The table lists the shear modulus and minimum direct gap of 13 crystals of space group Imma, calculated with PBEsol in the unnamed plane-wave code. Calculations of this kind do not show whether all of these crystals can be made, and some of them exist only on paper.

```
crystal    shear modulus (GPa)  minimum direct gap (eV)
Si2Ge                       58                     0.43
Ca3SiSe                     13                     0.42
PtSnSe4                     23                     0.27
LaLuZr2O7                   89                     3.01
LiPTeO6                    110                     2.00
Ca3GeS                      17                     0.63
YAlO3                      104                     4.36
LiTaTeO6                    84                     2.95
ScZnAlO4                    86                     3.38
Ca3SiS                      17                     0.60
ZnAlInO4                    78                     2.13
MgCoGeO4                    74                     0.78
ZnAlGaO4                    92                     3.22
```

Crystals with a larger minimum direct gap tend to have a higher shear modulus as well, though not without exception. ScZnAlO4 and LiPTeO6 depart from this pattern. The minimum direct gap is larger for ScZnAlO4 (3.38 eV) than for LiPTeO6 (2.00 eV), yet the shear modulus of ScZnAlO4, at 86 GPa, is lower than the 110 GPa found for LiPTeO6. With 4.36 eV, YAlO3 has the largest minimum direct gap of all, while the minimum direct gap of PtSnSe4, 0.27 eV, is the smallest in the table. The 8 crystals that contain oxygen have a mean minimum direct gap of 2.73 eV, the others one of 0.47 eV.